### Thallium-doped crystals: distance to the site's neighbours, substitution energy and change in volume per atom

MACE-MPA-0 calculations in MACE supply the distance to the site's neighbours, substitution energy and change in volume per atom for the 12 thallium-doped crystals of this table.

| crystal | crystal structure | defect | mean distance to neighbours (Å) | substitution energy (eV) | change in volume (%) |
|---|---|---|---|---|---|
| WSi2 | P6_222 | Tl-doped, cell of 27 atoms | 2.7306 | 4.4 | 2.6 |
| Zn3AlInO6 | R3m | Tl-doped, cell of 44 atoms | 2.1996 | 2.5 | 2.2 |
| Rb2KGaF6 | Fm-3m | Tl-doped, cell of 40 atoms | 2.6014 | 2.4 | 2.1 |
| BaIn2O4 | P2_1/m | Tl-doped, cell of 28 atoms | 2.3373 | 2.2 | 1.2 |
| SiB3 | Imma | Tl-doped, cell of 64 atoms | 2.2257 | 1.9 | 1.5 |
| NiSi3P4 | Fmm2 | Tl-doped, +0.75% biaxial strain in the (110) plane, cell of 32 atoms | 2.5455 | 1.4 | 1.8 |
| MgZnCd2TeS3 | Pm | Tl-doped, cell of 32 atoms | 2.7856 | 1.2 | 1.1 |
| Lu2CdS4 | spinel | Tl-doped, cell of 28 atoms | 2.7723 | 1.0 | 2.4 |
| Ge7Sn | Amm2 | Tl-doped, cell of 32 atoms | 2.6437 | 0.9 | 0.6 |
| In4CuAg3Te8 | P-4 | Tl-doped, cell of 32 atoms | 2.9379 | 0.6 | 0.4 |
| Al2HgS4 | spinel | Tl-doped, cell of 28 atoms | 2.5443 | 0.3 | 0.9 |
| MgPb2Te2Se | P3m1 | Tl-doped, cell of 24 atoms | 3.3046 | 0.3 | 0.1 |

In most cases, a crystal with a higher substitution energy also has a larger change in volume per atom. Tl-doped BaIn2O4 has a higher substitution energy than Tl-doped Lu2CdS4 (2.2 eV against 1.0 eV). Its change in volume per atom, at 1.2 %, is nevertheless smaller than the 2.4 % of Tl-doped Lu2CdS4. Averaged over the 3 crystals that contain tellurium, the change in volume per atom is 0.5 %, against 1.7 % for the rest. Tl-doped WSi2 has the largest change in volume per atom in the table (2.6 %). The smallest belongs to Tl-doped MgPb2Te2Se (0.1 %).

Each defect is neutral, and its energy is for atoms exchanged with the pure elements.